Here are calculated minimum direct gap and mean nearest-neighbour distance for 11 crystals that contain cadmium. The calculations were done with LDA in SIESTA. The mean atomic mass is not a calculated result. It follows from the formula.

```
crystal           minimum direct gap (eV)  mean atomic mass (u)  mean nearest-neighbour distance (Å)
MgCdHgSe3 (P3m1)                    0.312                    96                                 2.59
MgZn3Cd4O8 (Pm)                     0.334                    50                                 2.00
ZnCdSnO4 (Imma)                     0.419                    51                                 2.04
ZnCd3Te3Se (R3m)                    0.420                   108                                 2.66
GaInCdO4 (R3m)                      0.711                    52                                 2.03
SrCdAsF (P4/nmm)                    1.038                    73                                 2.59
MgCd2Se3 (I-4m2)                    1.170                    81                                 2.59
Mg2CdWO6 (Imm2)                     1.783                    44                                 1.92
CdSiO3 (R-3)                        2.859                    38                                 1.86
CdF2 (fluorite)                     3.399                    50                                 2.30
MgCd2F6 (P-3m1)                     3.844                    40                                 2.18
```

The largest mean nearest-neighbour distance in the table belongs to ZnCd3Te3Se (2.66 Å), the smallest to CdSiO3 (1.86 Å). Crystals with a higher mean atomic mass mostly have a larger mean nearest-neighbour distance as well, though not in every case. MgZn3Cd4O8 does not fit the trend. Compared with MgCd2F6, its mean atomic mass is higher (50 u against 40 u), while its mean nearest-neighbour distance is smaller (2.00 Å against 2.18 Å).